**Table of density, formation energy and lattice parameter a for crystals of space group P6_3mc that contain gold**

Listed are 6 crystals of space group P6_3mc that contain gold with their density, formation energy and lattice parameter a, as calculated in UPET 0.3.1 with PET-OMat-S.

| crystal | density (g/cm³) | formation energy (eV/atom) | a (Å) |
|---|---|---|---|
| LaAuSn | 9.504 | -0.8842 | 4.824 |
| LaAuGe | 9.406 | -0.8966 | 4.536 |
| YAuGe | 9.353 | -0.8534 | 4.464 |
| ScGaAu | 9.239 | -0.7365 | 4.440 |
| ScAuGe | 9.160 | -0.7287 | 4.367 |
| CaAuSb | 7.803 | -0.8156 | 4.702 |

Where the lattice parameter a was larger, the formation energy was mostly lower. Against this tendency, LaAuSn had a larger lattice parameter a than LaAuGe (4.824 Å and 4.536 Å) but a higher formation energy (-0.8842 eV/atom and -0.8966 eV/atom). With one element moving down its group, as in ScAuGe 4.367 Å, YAuGe 4.464 Å, LaAuGe 4.536 Å, the lattice parameter a rose every time. Averaged over the 3 crystals that contain germanium, the lattice parameter a was 4.456 Å. For the rest it was 4.655 Å.